## Crystals that contain zirconium: minimum direct gaps

For 8 crystals that contain zirconium, the minimum direct gaps were calculated with HSE06, using VASP 6.6.1, and are given below. All crystals were taken in structures that had already been relaxed with PBEsol. The mean atomic mass in the table was not a result of the calculations but followed from the formula.

```
crystal    structure  minimum direct gap (eV)  mean atomic mass (u)
ZrO2        fluorite                      5.5                 41.07
Ca2ZrTiO6       Amm2                      4.5                 31.52
ZrAl2PbO6     P4/mmm                      4.0                 44.84
Sr2ZrTiO6      Fm-3m                      4.0                 41.03
ZrTiPb2O6      Fm-3m                      3.9                 64.95
Zr2HfGeS8       C222                      1.3                 57.50
ZrSnS4            Pc                      1.2                 56.36
ZrTiSe4       P2_1/m                      0.9                 75.83
```

- The calculated minimum direct gap was largest for ZrO2 (5.5 eV) and smallest for ZrTiSe4 (0.9 eV).
- Where the mean atomic mass was higher, the minimum direct gap was usually smaller.
- ZrTiPb2O6 and ZrSnS4 went against this. With a mean atomic mass of 64.95 u, ZrTiPb2O6 exceeded ZrSnS4, at 56.36 u, yet the minimum direct gap of ZrTiPb2O6 was 3.9 eV and thus larger than the 1.2 eV of ZrSnS4.
- Averaged over the 5 crystals that contain oxygen, the minimum direct gap was 4.4 eV. For the rest it was 1.1 eV.